This table covers degree of spin polarisation near the Fermi level and maximum atomic spin moment for 9 crystals that contain carbon. The numbers come from calculations. They were run in VASP with PBEsol. A separate method was used for the structures. They were relaxed with PBE first.

```
crystal,degree of spin polarisation (%),max. spin moment of an atom (μB)
Sc3FeC4 (Immm),7,0.641
CoBC (P-6m2),87,1.572
VGaGeC (P3m1),8,1.138
FeBC (P-6m2),66,2.630
NbCr3C4 (Pmmm),45,1.559
Fe3C2 (I4/mmm),47,2.082
Mn3Zn2Cr3C2 (P-4m2),21,2.354
SrCo2SeC (I4mm),3,0.153
VCr3C4 (Pmmm),34,1.034
```

The maximum atomic spin moment tends to follow the degree of spin polarisation near the Fermi level. Crystals whose degree of spin polarisation near the Fermi level is higher mostly have a maximum atomic spin moment that is larger. CoBC and Mn3Zn2Cr3C2 break this trend. CoBC has the higher degree of spin polarisation near the Fermi level of the two, 87 % against 21 %. Yet its maximum atomic spin moment is smaller: 1.572 μB against 2.354 μB. The top value of the maximum atomic spin moment belongs to FeBC: 2.630 μB. The bottom value belongs to SrCo2SeC: 0.153 μB.